## Crystals of space group P6_3mc: density, formation energy, minimum optical phonon frequency and mean nearest-neighbour distance

This entry collects calculated values of the density, formation energy, minimum optical phonon frequency and mean nearest-neighbour distance for 8 crystals of space group P6_3mc. All calculations were carried out in the unnamed code at the PBE level.

| crystal | density (g/cm³) | formation energy (eV/atom) | min. optical phonon at Γ (cm⁻¹) | mean nearest-neighbour distance (Å) |
|---|---|---|---|---|
| Ti2AlN3 | 3.89 | -1.274 | 88.79 | 1.9455 |
| TiNbAlC | 5.23 | -0.691 | 86.04 | 2.3224 |
| MoSiC2 | 5.24 | 0.252 | 79.42 | 1.9371 |
| HfTiSbP | 8.10 | -0.956 | 78.18 | 2.5846 |
| ScGa2N3 | 4.93 | -0.787 | 52.86 | 1.9929 |
| La4CdS6O | 5.31 | -2.122 | 34.62 | 2.5955 |
| La4MnS6O | 5.05 | -2.130 | 27.51 | 2.5172 |
| La7Co3 | 6.90 | -0.100 | 24.47 | 2.8055 |

The highest minimum optical phonon frequency in the table belongs to Ti2AlN3 (88.79 cm⁻¹), the lowest to La7Co3 (24.47 cm⁻¹). Crystals with a larger mean nearest-neighbour distance tend, on the whole, to have a lower minimum optical phonon frequency. The tendency does not hold for Ti2AlN3 and MoSiC2. With a mean nearest-neighbour distance of 1.9455 Å, Ti2AlN3 exceeds MoSiC2 (1.9371 Å) in this respect, but its minimum optical phonon frequency of 88.79 cm⁻¹ is higher than that of MoSiC2, which is 79.42 cm⁻¹. A similar mean nearest-neighbour distance does not imply a similar minimum optical phonon frequency: HfTiSbP and La4CdS6O, at 2.5846 Å and 2.5955 Å, have minimum optical phonon frequency values of 78.18 cm⁻¹ and 34.62 cm⁻¹. Separating the 3 crystals that contain lanthanum from the others gives mean minimum optical phonon frequency values of 28.87 cm⁻¹ and 77.06 cm⁻¹ respectively.

With PBE, the calculated volume is usually a little larger than the measured one, which makes the density slightly too low.